**Table of Debye temperature and mean nearest-neighbour distance for crystals of space group Cm**

UPET calculations with PET-OMat-S supplied the Debye temperature and mean nearest-neighbour distance of the 11 crystals of space group Cm tabulated below.

\begin{tabular}{lrr}
\hline
crystal & elastic Debye temperature (K) & mean nearest-neighbour distance (Å) \\
\hline
ScAl2B5N8 & 960.79 & 1.6613 \\
Si2GeC2 & 768.41 & 1.9590 \\
Zr2Hf4CN5 & 515.31 & 2.2569 \\
CoIr2Ru & 384.32 & 2.6301 \\
Pd6Pt2SiGe7 & 283.58 & 2.4994 \\
Si2GeSn5 & 250.99 & 2.6671 \\
Sc2Sn2Se5 & 232.02 & 2.7258 \\
K3Na3Cu6As4 & 194.85 & 2.7065 \\
CaCu2SnSe3S & 188.89 & 2.4454 \\
Ag2HgSnSe2S2 & 176.56 & 2.5389 \\
MnCrCd2Pt2 & 157.52 & 2.7240 \\
\hline
\end{tabular}

Between MnCrCd2Pt2, at 157.52 K, and ScAl2B5N8, at 960.79 K, lie all other Debye temperatures of the table. Crystals with a higher Debye temperature tend to have a smaller mean nearest-neighbour distance. Against the trend, CoIr2Ru combines a higher Debye temperature than CaCu2SnSe3S (384.32 K versus 188.89 K) with a larger mean nearest-neighbour distance (2.6301 Å versus 2.4454 Å). Likewise, Sc2Sn2Se5 has a higher Debye temperature than Ag2HgSnSe2S2 (232.02 K compared with 176.56 K), while its mean nearest-neighbour distance is larger, at 2.7258 Å against 2.5389 Å. Split by whether they contain tin, the crystals give mean Debye temperatures of 212.12 K for the 4 that do and 466.40 K for the others.